For 14 films that contain zinc, the minimum direct gap, electron affinity and mean nearest-neighbour distance have been calculated with PBEsol, using VASP. The results are collected in the table below.

| crystal | crystal structure | film | minimum direct gap (eV) | electron affinity (eV) | mean nearest-neighbour distance (Å) |
|---|---|---|---|---|---|
| Mg3ZnO4(110) | P4/mmm | 10.6 Å | 2.88 | 2.4 | 2.0976 |
| Zn5S3O2(110) | – | 10 Å, O at the surface | 1.21 | 4.3 | 2.1147 |
| ZnSiP2(110) | I-42d | 9.5 Å | 1.08 | 4.7 | 2.2481 |
| Zn5SeS4(11-20) | R3m | 7.7 Å | 2.45 | 3.6 | 2.2775 |
| ZnAsS(010) | Pnma | 7.4 Å | 0.30 | 4.3 | 2.3133 |
| Mg2Zn3Se2S3(11-20) | R3m | 3.9 Å | 2.92 | 3.4 | 2.3175 |
| MgZn2CdS4(010) | Cm | 5.9 Å | 2.58 | 3.6 | 2.3190 |
| Zn2PI(11-20) | P3m1 | 4.0 Å | 3.12 | 3.0 | 2.3399 |
| Zn2Cd3Se2S3(11-20) | R3m | 6.1 Å | 1.80 | 4.0 | 2.3801 |
| ZnSe(110) | zinc blende | 11.9 Å | 1.71 | 4.0 | 2.4055 |
| ZnSnAs2(110) | I-42d | 10.3 Å | 0.43 | 4.6 | 2.4845 |
| MgZn2Te2Se(100) | Imm2 | 8.5 Å | 1.97 | 3.5 | 2.5252 |
| MgZnHgTe3(100) | Imm2 | 4.5 Å | 1.72 | 3.6 | 2.6591 |
| SrZn2Sb2(11-20) | P-3m1 | 4.5 Å | 1.51 | 3.1 | 2.7555 |

Among all entries, the electron affinity is largest for ZnSiP2(110), with 4.7 eV, and smallest for Mg3ZnO4(110), with 2.4 eV. A larger electron affinity is, for the most part, accompanied by a smaller minimum direct gap. One departure from the trend concerns Zn5SeS4(11-20) and SrZn2Sb2(11-20). With an electron affinity of 3.6 eV, Zn5SeS4(11-20) lies above SrZn2Sb2(11-20) at 3.1 eV, but its minimum direct gap, 2.45 eV, is larger than that of SrZn2Sb2(11-20), 1.51 eV. Another exception concerns ZnSiP2(110) and ZnAsS(010). With an electron affinity of 4.7 eV, ZnSiP2(110) exceeds ZnAsS(010) (4.3 eV) in this respect, but its minimum direct gap (1.08 eV) is larger than that of ZnAsS(010) (0.30 eV).